Table of films with (010) faces with their computed ionisation energy and band gap

Let's start with the table. It holds the ionisation energy and band gap of 14 films with (010) faces, all computed with HSE06@PBE in GPAW. We took the structures as relaxed with PBE and did not relax them again.

| crystal | crystal structure | film | ionisation energy (eV) | band gap (eV) |
|---|---|---|---|---|
| GaAlN2(010) | Pmc2_1 | 16.5 Å | 6.647 | 3.436 |
| Zn2SeS(010) | Pmc2_1 | 20.5 Å | 6.421 | 2.582 |
| AlGa3AsP3(010) | Cm | 7.9 Å | 5.794 | 1.955 |
| GaAlP2(010) | Pmc2_1 | 20.2 Å | 5.899 | 2.083 |
| Al6SbAs4P(010) | Cm | 12.3 Å | 5.560 | 1.516 |
| ZnCdHgTe3(010) | Cm | 6.9 Å | 5.608 | 1.902 |
| Zn3HgS4(010) | Cm | 3.9 Å | 6.982 | 3.553 |
| Cd4Se3S(010) | Cm | 8.7 Å | 6.480 | 2.327 |
| AlGaInP3(010) | Cm | 4.0 Å | 6.156 | 2.828 |
| Al2O3(010) | Pnnm | 19.4 Å | 8.820 | 4.957 |
| Ga2In3As2P3(010) | Cm | 8.3 Å | 5.497 | 1.776 |
| Zn3CdHg2Se6(010) | Cm | 19.0 Å | 6.031 | 1.347 |
| Ca2PbO4(010) | Pbam | 5.0 Å | 6.186 | 3.034 |
| LiSbSe2(010) | Cm | 11.4 Å | 5.266 | 1.125 |

The ionisation energy and the band gap mostly go up together here. Where the ionisation energy is higher, the band gap is usually larger too. One pair that breaks the pattern is Zn3CdHg2Se6(010) and ZnCdHgTe3(010). The ionisation energy of Zn3CdHg2Se6(010) is 6.031 eV and that of ZnCdHgTe3(010) is 5.608 eV, yet the band gap of Zn3CdHg2Se6(010), 1.347 eV, is smaller than the 1.902 eV of ZnCdHgTe3(010). Group the crystals into those that contain arsenic, 3 of them, and the others. The mean band gap is 1.749 eV for the first group and 2.652 eV for the second. If you scan the band gap column, the top value belongs to Al2O3(010) with 4.957 eV and the bottom value to LiSbSe2(010) with 1.125 eV.